## Crystals that contain niobium: effective hole mass, density, formation energy and volume per atom

Below are the effective hole mass, density, formation energy and volume per atom of 6 crystals that contain niobium. None of these numbers are measured. They come from r2SCAN calculations done in VASP 6.6.1.

```
crystal	structure	hole mass (mₑ)	density (g/cm³)	formation energy (eV/atom)	volume per atom (Å³)
Ca2NbBiO6	I4/m	0.45	5.6	-2.62	14.09
NbAlPb2O6	Fm-3m	0.45	8.7	-2.41	12.07
NbCu3Te2S2	Cmm2	0.47	5.3	-0.55	23.49
Na2TaNbS6	R3	0.98	4.0	-1.11	21.53
Sr2NbBiO6	Amm2	1.51	4.1	-2.61	23.09
LaScTaNbO8	I-4	1.76	6.5	-3.42	12.51
```

Looking at the density, the range runs from 4.0 g/cm³ for Na2TaNbS6 up to 8.7 g/cm³ for NbAlPb2O6. On the whole, the density goes down as the volume per atom goes up: where the volume per atom is larger, the density is usually lower. NbCu3Te2S2 goes against this. Its volume per atom is larger than that of Na2TaNbS6 (23.49 Å³ against 21.53 Å³), yet its density is higher (5.3 g/cm³ against 4.0 g/cm³). Although the atoms of NbCu3Te2S2 take up more room than those of Na2TaNbS6, NbCu3Te2S2 is denser. This comes down to mass. The mean atomic mass is 75.4 u for NbCu3Te2S2 and 51.2 u for Na2TaNbS6, and since density is mean atomic mass divided by volume per atom, the higher mass wins out.